Calculated electron affinity and minimum direct gap of films that contain arsenic

Each of the 20 films that contain arsenic below appears with its electron affinity and minimum direct gap. The values come from calculations with r2SCAN in VASP. The structures we use had previously been relaxed with a different method, PBEsol.

| crystal | crystal structure | film | electron affinity (eV) | minimum direct gap (eV) |
|---|---|---|---|---|
| Al2SbAs(110) | – | 8 Å, Sb at the surface | 4.219 | 1.2 |
| Al4GaAs5(100) | I-4 | 4.5 Å | 4.595 | 0.5 |
| AlAs(10-10) | wurtzite | 10.4 Å | 3.745 | 2.0 |
| Al5As2P3(11-20) | R3m | 3.9 Å | 3.686 | 2.5 |
| B2AsN(010) | C2/m | 5.3 Å | 5.087 | 0.6 |
| In3SbAs2(110) | – | 13 Å, Sb at the surface | 4.027 | 0.7 |
| Ga2SbAs(11-20) | R3m | 8.3 Å | 3.928 | 1.2 |
| AlGa3As2P2(010) | Cm | 5.9 Å | 4.965 | 0.7 |
| CdAs(010) | Pbca | 7.8 Å | 3.804 | 0.9 |
| AlGa4As5(100) | I-4 | 9.0 Å | 4.044 | 1.2 |
| LiAsSe2(110) | C2/m | 16.2 Å | 4.820 | 0.3 |
| Al2GaAs3(100) | I-4m2 | 4.0 Å | 3.677 | 2.1 |
| Ga2AsN(11-20) | R3m | 5.4 Å | 4.520 | 0.9 |
| Al4InAs2P3(100) | Imm2 | 4.0 Å | 3.669 | 2.3 |
| GaIn2As3(010) | Cc | 12.6 Å | 4.099 | 1.0 |
| K4ZnAs2(11-20) | R-3m | 11.4 Å | 1.998 | 0.9 |
| Al2AsP(11-20) | R3m | 3.9 Å | 3.683 | 2.5 |
| GaInBiAs(11-20) | R3m | 11.0 Å | 3.963 | 0.6 |
| AlGaSbAs(11-20) | R3m | 4.2 Å | 3.644 | 1.8 |
| Al3As2P(100) | I-4m2 | 4.0 Å | 3.683 | 2.5 |

Of all entries, B2AsN(010) shows the largest electron affinity (5.087 eV), while K4ZnAs2(11-20) shows the smallest (1.998 eV). On the whole, the electron affinity falls as the minimum direct gap rises: where the minimum direct gap is larger, the electron affinity is mostly smaller.

AlAs(10-10) and K4ZnAs2(11-20) run against this trend: AlAs(10-10) has the larger minimum direct gap (2.0 eV against 0.9 eV), yet its electron affinity is larger, 3.745 eV against 1.998 eV. A further exception involves Al5As2P3(11-20) and AlGaSbAs(11-20). The minimum direct gap of Al5As2P3(11-20) is larger than that of AlGaSbAs(11-20) (2.5 eV versus 1.8 eV), but the electron affinity of Al5As2P3(11-20), at 3.686 eV, is larger than the 3.644 eV of AlGaSbAs(11-20).